This table collects calculated surface energy, mean nearest-neighbour distance, work function and density of states near the Fermi level for 13 films with (001) faces, obtained with PBEsol in VASP 6.6.1.

```json
[
  {"crystal": "Y(001)", "crystal structure": "fcc", "film": "5.0 Å", "surface energy (J/m²)": 1.0, "mean nearest-neighbour distance (Å)": 3.361, "work function (eV)": 2.8, "DOS within 0.2 eV of the Fermi level (states/eV per atom)": 2.8},
  {"crystal": "CaSi(001)", "crystal structure": "Cmcm", "film": "3.9 Å", "surface energy (J/m²)": 1.0, "mean nearest-neighbour distance (Å)": 2.654, "work function (eV)": 2.8, "DOS within 0.2 eV of the Fermi level (states/eV per atom)": 1.2},
  {"crystal": "Zr2N(001)", "crystal structure": "rutile", "film": "6.5 Å", "surface energy (J/m²)": 2.4, "mean nearest-neighbour distance (Å)": 2.134, "work function (eV)": 3.1, "DOS within 0.2 eV of the Fermi level (states/eV per atom)": 0.9},
  {"crystal": "Hf3C2N(001)", "crystal structure": "Immm", "film": "14.5 Å", "surface energy (J/m²)": 4.3, "mean nearest-neighbour distance (Å)": 2.231, "work function (eV)": 3.9, "DOS within 0.2 eV of the Fermi level (states/eV per atom)": 0.4},
  {"crystal": "In(001)", "crystal structure": "I4/mmm", "film": "4.5 Å", "surface energy (J/m²)": 0.6, "mean nearest-neighbour distance (Å)": 3.304, "work function (eV)": 4.1, "DOS within 0.2 eV of the Fermi level (states/eV per atom)": 0.7},
  {"crystal": "Ti2Cu(001)", "crystal structure": "I4/mmm", "film": "5.3 Å", "surface energy (J/m²)": 2.8, "mean nearest-neighbour distance (Å)": 2.621, "work function (eV)": 4.1, "DOS within 0.2 eV of the Fermi level (states/eV per atom)": 2.6},
  {"crystal": "W3Si4Ge2(001)", "crystal structure": "C2/m", "film": "18.0 Å", "surface energy (J/m²)": 2.9, "mean nearest-neighbour distance (Å)": 2.568, "work function (eV)": 4.2, "DOS within 0.2 eV of the Fermi level (states/eV per atom)": 0.4},
  {"crystal": "YSb(001)", "crystal structure": "rock salt", "film": "12.2 Å", "surface energy (J/m²)": 0.6, "mean nearest-neighbour distance (Å)": 3.021, "work function (eV)": 4.2, "DOS within 0.2 eV of the Fermi level (states/eV per atom)": 0.1},
  {"crystal": "HfC(001)", "crystal structure": "rock salt", "film": "11.5 Å", "surface energy (J/m²)": 2.0, "mean nearest-neighbour distance (Å)": 2.258, "work function (eV)": 4.2, "DOS within 0.2 eV of the Fermi level (states/eV per atom)": 0.1},
  {"crystal": "MoSi2(001)", "crystal structure": "I4/mmm", "film": "15.7 Å", "surface energy (J/m²)": 2.6, "mean nearest-neighbour distance (Å)": 2.556, "work function (eV)": 4.5, "DOS within 0.2 eV of the Fermi level (states/eV per atom)": 0.3},
  {"crystal": "Ta2Nb2Mo2C3(001)", "crystal structure": "C2/m", "film": "7.0 Å", "surface energy (J/m²)": 2.6, "mean nearest-neighbour distance (Å)": 2.127, "work function (eV)": 4.6, "DOS within 0.2 eV of the Fermi level (states/eV per atom)": 0.8},
  {"crystal": "NbPS(001)", "crystal structure": "Immm", "film": "17.9 Å", "surface energy (J/m²)": 1.4, "mean nearest-neighbour distance (Å)": 2.439, "work function (eV)": 5.1, "DOS within 0.2 eV of the Fermi level (states/eV per atom)": 0.4},
  {"crystal": "Au(001)", "crystal structure": "fcc", "film": "12.4 Å", "surface energy (J/m²)": 1.2, "mean nearest-neighbour distance (Å)": 2.868, "work function (eV)": 5.2, "DOS within 0.2 eV of the Fermi level (states/eV per atom)": 0.3}
]
```

The mean surface energy is 3.0 J/m² among the 3 crystals that contain carbon and 1.6 J/m² among the others. Most crystals with a higher surface energy show a smaller mean nearest-neighbour distance, although the pattern is not strict. Against this tendency, Ti2Cu(001) combines a higher surface energy than HfC(001) (2.8 J/m² against 2.0 J/m²) with a mean nearest-neighbour distance that is larger (2.621 Å against 2.258 Å).